## Density of states near the Fermi level and Fermi velocity of crystals of two elements

Listed here are 9 crystals of two elements together with their density of states near the Fermi level and Fermi velocity. The values were computed with PBE in FLEUR. The crystal structures had been relaxed beforehand with a different method, PBE+D3(BJ). The column for mean atomic mass is obtained from the formula of each crystal and not from the calculations.

```
crystal  structure  DOS within 0.2 eV of the Fermi level (states/eV per atom)  mean Fermi velocity (×10⁵ m/s)  mean atomic mass (u)
MoN        WC type                                                      0.540                             6.3                    55
TaSe2    CdI2 type                                                      0.482                             5.7                   113
TiSe2    CdI2 type                                                      0.311                             4.2                    69
PtTe2    CdI2 type                                                      0.420                             6.0                   150
NbSe2          R3m                                                      0.864                             2.6                    84
AgSe3       P4/mmm                                                      0.435                            10.8                    86
HgSe     NiAs type                                                      0.317                             5.1                   140
PtSe2    CdI2 type                                                      0.233                             4.6                   118
GaS      NiAs type                                                      0.284                             8.3                    51
```

In this table the mean atomic mass and the density of states near the Fermi level show no clear relation. The highest density of states near the Fermi level in the table is that of NbSe2, at 0.864 states/eV per atom, and the lowest is that of PtSe2, at 0.233 states/eV per atom.